Density and volume per atom computed for a set of crystals that contain lead

The values of density and volume per atom shown here for 18 crystals that contain lead were obtained from calculations with SevenNet-l3i5, run in SevenNet 0.13.0. The mean atomic mass in the table comes from the formula of each crystal rather than from the calculations.

```
crystal	structure	mean atomic mass (u)	density (g/cm³)	volume per atom (Å³)
Rh6GePb	P-6m2	112.16	12.1	15.375
SnPbO3	Amm2	74.78	8.6	14.374
ScPb2SbO6	P4/mmm	67.71	8.2	13.752
ZrNbPb2O6	I4mm	69.45	7.9	14.573
ScNbPb2O6	P4/mmm	64.83	7.7	13.932
Pb4TeS3	Pm-3m	131.57	7.5	29.228
HfSi2PbO8	Cmm2	47.49	7.4	10.643
SnPbSe2	R-3m	120.96	6.9	28.938
SnPb3S4	Pm-3m	108.57	6.8	26.553
Si3Pb3N8	P-6	58.42	6.8	14.325
Pb2SO5	C2/m	65.81	6.6	16.535
Ge5Pb	P2_1	95.06	6.6	24.057
HfPbS3	Pnma	96.37	6.5	24.779
Sr3Cu2PbO6	P-1	57.76	6.4	15.027
SrTi2PbO6	Pmn2_1	48.65	6.4	12.669
Ca2SnPbO6	P4/mmm	50.21	5.8	14.385
Al2PbO4	Ama2	46.45	5.2	14.713
Ca2MgGe2Pb	P-4m2	76.15	4.6	27.502
```

Of all the entries, Pb4TeS3 reaches the largest volume per atom and HfSi2PbO8 the smallest, with 29.228 Å³ and 10.643 Å³ respectively. As a rule, though not without exceptions, the volume per atom is larger for crystals whose mean atomic mass is higher.

A departure from this pattern is seen for ScPb2SbO6 and Al2PbO4. Their mean atomic masses are 67.71 u and 46.45 u, so ScPb2SbO6 has the higher mean atomic mass, but the volumes per atom are 13.752 Å³ and 14.713 Å³, so the volume per atom of ScPb2SbO6 is smaller. Averaged over the 10 crystals that contain oxygen, the volume per atom is 14.060 Å³, while the remaining crystals average 23.845 Å³. For SnPbO3 and Ca2MgGe2Pb, the mean atomic mass is nearly equal (74.78 u against 76.15 u), whereas the volume per atom differs markedly (14.374 Å³ against 27.502 Å³).